**Density, elastic constant C11 and elastic constant C33 for a set of crystals of space group P-6m2 that contain copper**

For 6 crystals of space group P-6m2 that contain copper, the density, elastic constant C11 and elastic constant C33 given below were obtained from SevenNet-0 calculations carried out in SevenNet.

| crystal | density (g/cm³) | C11 (GPa) | C33 (GPa) |
|---|---|---|---|
| Co2NiCu | 8.90 | 337.0 | 352 |
| NiCuPt2 | 15.33 | 336.0 | 309 |
| NiCuIr2 | 16.11 | 374.2 | 290 |
| Cu5Pt3 | 13.23 | 211.6 | 279 |
| MgCuO2 | 4.41 | 129.2 | 258 |
| Mg2ZnCuO4 | 4.38 | 153.6 | 219 |

Elastic constant C33 and elastic constant C11 are positively correlated in this set: crystals whose elastic constant C33 is higher mostly have a higher elastic constant C11. This does not apply to every pair. Co2NiCu has a higher elastic constant C33 than NiCuIr2 (352 GPa and 290 GPa) and nevertheless a lower elastic constant C11 (337.0 GPa and 374.2 GPa). Among the entries, 3 crystals contain nickel. Their mean elastic constant C33 is 317 GPa, against 252 GPa for the rest of the table. The elastic constant C33 ranges from 219 GPa for Mg2ZnCuO4 to 352 GPa for Co2NiCu.